Table of Fermi velocity and density for crystals that contain titanium

These are my PBE results from SIESTA for 8 crystals that contain titanium, listing the Fermi velocity and density of each.

```
crystal  structure  mean Fermi velocity (×10⁵ m/s)  density (g/cm³)
TiTa        P4/mmm                             3.4           10.561
Ti2CuPt     P4/mmm                             2.7            9.697
TiNbN         P3m1                             2.9            6.529
TiAs     NiAs type                             2.9            5.648
TiGe     NiAs type                             3.0            5.466
TiNbSiC        R3m                             4.1            5.455
MgTi       WC type                             2.5            3.111
MgTi        P4/mmm                             3.2            3.078
```

As far as I can tell, the Fermi velocity doesn't follow the density here, in either direction. I find almost equal density values for TiGe and TiNbSiC, 5.466 g/cm³ and 5.455 g/cm³, but a clear gap in the Fermi velocity, 3.0 ×10⁵ m/s against 4.1 ×10⁵ m/s. I get the highest density for TiTa, 10.561 g/cm³, and the lowest density for MgTi (P4/mmm), 3.078 g/cm³.